The table lists volume per atom and formation energy for 13 crystals that contain yttrium, calculated with MACE-MPA-0 in MACE. Mean atomic masses come from the chemical formulas, not from the calculations.

```
crystal	structure	mean atomic mass (u)	volume per atom (Å³)	formation energy (eV/atom)
Y4P2Te3	P-6m2	88.93	30.819	-0.8721
YGa7P8	P3m1	51.55	22.079	-0.4676
YCd4SbS2O2	P4/mmm	75.64	21.965	-0.8463
YTiFe2Co2	Imm2	61.05	14.351	-0.1781
KYZr2O6	P4/mmm	40.64	14.248	-3.1690
YCo5	P6/mmm	63.93	13.831	-0.1041
Y3Sc3Ta2O14	C2	44.89	12.852	-3.4890
YSc3InN5	I4mm	40.86	12.553	-1.4053
YNiC2	Amm2	42.91	12.401	-0.3991
Y2ScAlN4	R-3m	38.22	12.305	-1.5389
YSc2Ga3N6	Cm	39.34	11.824	-0.8961
YNbO4	P-4m2	40.97	11.792	-3.0360
YScB2O6	R-3	25.15	11.195	-3.2230
```

In this table, a higher mean atomic mass usually comes with a larger volume per atom. The tendency fails for YNiC2 compared with KYZr2O6. Its mean atomic mass is higher (42.91 u against 40.64 u), but its volume per atom is smaller (12.401 Å³ against 14.248 Å³). Y4P2Te3 has the largest volume per atom in the table (30.819 Å³), and YScB2O6 has the smallest volume per atom (11.195 Å³).